## Calculated density, mean nearest-neighbour distance and minimum direct gap of crystals that contain tantalum

This table contains calculated values of density, mean nearest-neighbour distance and minimum direct gap for 11 crystals that contain tantalum. All calculations were done in VASP 6.6.1 using LAK.

| crystal | density (g/cm³) | mean nearest-neighbour distance (Å) | minimum direct gap (eV) |
|---|---|---|---|
| Na2TaNbO6 (Pmm2) | 5.378 | 2.03 | 2.8 |
| TaInO4 (P2/c) | 8.025 | 1.97 | 4.6 |
| TaNbN2 (Imm2) | 11.136 | 2.24 | 0.9 |
| Ba2ScTaO6 (Pmm2) | 6.833 | 2.17 | 2.3 |
| TaRuSb (half-Heusler) | 11.127 | 2.69 | 2.2 |
| LuTaO4 (P2/c) | 9.497 | 1.98 | 5.1 |
| TaNb3N4 (Pmm2) | 9.603 | 2.24 | 0.9 |
| ScTaPb2O6 (Pmm2) | 8.550 | 2.06 | 3.4 |
| K2TaNbO6 (Amm2) | 5.644 | 2.10 | 2.7 |
| LaTaO4 (P-4m2) | 8.203 | 2.16 | 3.2 |
| TaRuBi (half-Heusler) | 12.724 | 2.75 | 1.0 |

Of all crystals in the table, TaRuBi has the largest mean nearest-neighbour distance, at 2.75 Å. TaInO4 has the smallest, at 1.97 Å. A larger mean nearest-neighbour distance usually goes together with a smaller minimum direct gap in this table. TaRuSb has a larger mean nearest-neighbour distance than TaNbN2 (2.69 Å against 2.24 Å), but its minimum direct gap is larger (2.2 eV against 0.9 eV).